Calculated gap between filled and empty levels and maximum atomic spin moment of point defects in crystals that contain titanium

This memo reports the gap between filled and empty levels and maximum atomic spin moment of 9 point defects in crystals that contain titanium. All values were calculated with LDA using VASP 6.6.1. The crystal structures used here had previously been relaxed with PBE.

```
crystal,crystal structure,defect,gap between filled and empty levels (eV),max. spin moment of an atom (μB)
Ti2N2O,Cmc2_1,"N interstitial, cell of 31 atoms",0.247,0.2
HfTiPb2O6,P4mm,"In-doped, cell of 30 atoms",0.057,0.4
TiSi2SnO8,Immm,"B-doped, cell of 36 atoms",0.032,0.5
KLaTi2O6,Amm2,"Ti vacancy (site 1 of 2), cell of 29 atoms",0.000,0.6
Hf3TiO8,I-42m,"H interstitial, cell of 25 atoms",0.000,0.5
HfTiSi2O8,I-4m2,"P-doped, cell of 36 atoms",0.128,0.3
TiSiO4,I-4,"Ti vacancy, cell of 23 atoms",0.000,0.7
PbTiO3,P4mm,"Bi-doped, cell of 30 atoms",0.127,0.2
HfTiO4,I-4m2,"N-doped, cell of 30 atoms",0.648,0.5
```

The maximum atomic spin moment tends to decrease as the gap between filled and empty levels increases. Crystals whose gap between filled and empty levels is larger mostly show a smaller maximum atomic spin moment. The tendency is not followed by N-doped HfTiO4 and Bi-doped PbTiO3. Here N-doped HfTiO4 has the larger gap between filled and empty levels, 0.648 eV compared with 0.127 eV, while its maximum atomic spin moment of 0.5 μB is larger than the value of 0.2 μB for Bi-doped PbTiO3.